For this exercise, the net spin moment per atom and density of states near the Fermi level of 10 crystals that contain vanadium were calculated with WC, using SIESTA, and collected in the table below. Before these calculations, the crystal structures had been relaxed with PBEsol.

| crystal | structure | net moment per atom (μB) | DOS within 0.2 eV of the Fermi level (states/eV per atom) |
|---|---|---|---|
| V2FeRu | P4/mmm | 0.318 | 1.2 |
| HfVSe4 | Cmmm | 0.185 | 0.6 |
| Sr2VO4 | I4/mmm | 0.118 | 0.3 |
| HfVS4 | Cmmm | 0.162 | 0.6 |
| VMnBiAs | P3m1 | 1.001 | 0.6 |
| VSn2 | P6_222 | 0.211 | 0.6 |
| VPb2 | P6_222 | 0.487 | 0.8 |
| Ba2VGeS6 | P-3m1 | 0.101 | 0.4 |
| HfVO4 | R-3m | 0.167 | 0.5 |
| VMnPbAs | P3m1 | 0.784 | 0.8 |

The table showed a tendency for the density of states near the Fermi level to be higher in crystals whose net spin moment per atom was larger. One exception was VMnBiAs. Its net spin moment per atom of 1.001 μB was larger than the 0.318 μB of V2FeRu, but its density of states near the Fermi level of 0.6 states/eV per atom was lower than the 1.2 states/eV per atom of V2FeRu. In this set, the net spin moment per atom ranged from 0.101 μB for Ba2VGeS6 to 1.001 μB for VMnBiAs.